The table lists the maximum shift of a host atom, defect formation energy and outward shift of the neighbours of 6 point defects in crystals that contain aluminium, calculated with PET-OMat-S in UPET.

```
crystal     crystal structure                                                defect  max. shift of a host atom (Å)  defect formation energy (eV)  mean outward shift of neighbours (Å)
AlInSbP                  Pmm2                    P-on-Al antisite, cell of 32 atoms                            0.3                         1.838                                  0.03
LaAlO3                   Cmcm            Al vacancy (site 1 of 2), cell of 29 atoms                            0.2                        11.651                                  0.13
AlGa                       Pm  Ga vacancy (next to 5 Al and 7 Ga), cell of 31 atoms                            0.2                         0.242                                 −0.07
Al4CuPtIr2                 Pm                   Cu-on-Pt antisite, cell of 32 atoms                            0.1                         1.136                                 −0.02
ScAlN2                 P4/mmm                          Sc vacancy, cell of 31 atoms                            0.1                         8.980                                  0.04
TiAl2                    Cmmm            Al vacancy (site 3 of 3), cell of 35 atoms                            0.1                         1.476                                 −0.01
```

The defect formation energy and the outward shift of the neighbours put the crystals in the same order.